We list below the Poisson's ratio, transverse speed of sound, density of states near the Fermi level and shear modulus of 19 crystals that contain vanadium. None of these numbers is measured: all come from PBEsol calculations run in the unnamed plane-wave code.

| crystal | structure | Poisson's ratio | transverse speed of sound (km/s) | DOS within 0.2 eV of the Fermi level (states/eV per atom) | shear modulus (GPa) |
|---|---|---|---|---|---|
| Ta2VN3 | P-6m2 | 0.210 | 4.48 | 0.078 | 254.2 |
| Zr3VC4 | Cmmm | 0.213 | 5.17 | 0.351 | 176.7 |
| VW2MoC4 | Pmm2 | 0.238 | 4.46 | 0.407 | 233.2 |
| TaVMoP3 | P3m1 | 0.237 | 4.06 | 0.410 | 135.4 |
| Ta2VC3 | Immm | 0.227 | 4.28 | 0.423 | 221.0 |
| TiTaVC3 | I4mm | 0.214 | 4.98 | 0.434 | 218.0 |
| Ti2VCN2 | P3m1 | 0.221 | 6.07 | 0.441 | 208.1 |
| TiVCN | P4mm | 0.227 | 5.96 | 0.534 | 202.9 |
| ZrTiVN3 | I4mm | 0.263 | 4.96 | 0.548 | 157.1 |
| V4C3 | Cmmm | 0.228 | 5.44 | 0.580 | 173.8 |
| V2AlN | P6_3/mmc | 0.209 | 5.15 | 0.670 | 137.9 |
| ZrVN2 | P-3m1 | 0.243 | 4.91 | 0.702 | 165.5 |
| VMn2Si | Heusler | 0.264 | 4.45 | 0.719 | 141.2 |
| VCu3 | P4/mmm | 0.347 | 2.66 | 0.732 | 60.7 |
| V2Zn5Pt | C222 | 0.387 | 1.83 | 0.782 | 31.5 |
| VN | rock salt | 0.280 | 5.29 | 0.820 | 178.4 |
| V3Mo2 | R-3m | 0.351 | 3.03 | 0.858 | 76.1 |
| V3WSi2 | Fmm2 | 0.282 | 3.73 | 1.026 | 114.0 |
| V3CdN | Pm-3m | 0.389 | 2.62 | 1.427 | 51.1 |

The density of states near the Fermi level is highest for V3CdN, at 1.427 states/eV per atom, and lowest for Ta2VN3, at 0.078 states/eV per atom. Crystals with a higher Poisson's ratio mostly have a higher density of states near the Fermi level as well. One exception: VW2MoC4 has a higher Poisson's ratio than V2AlN (0.238 against 0.209), while its density of states near the Fermi level is lower (0.407 states/eV per atom against 0.670 states/eV per atom).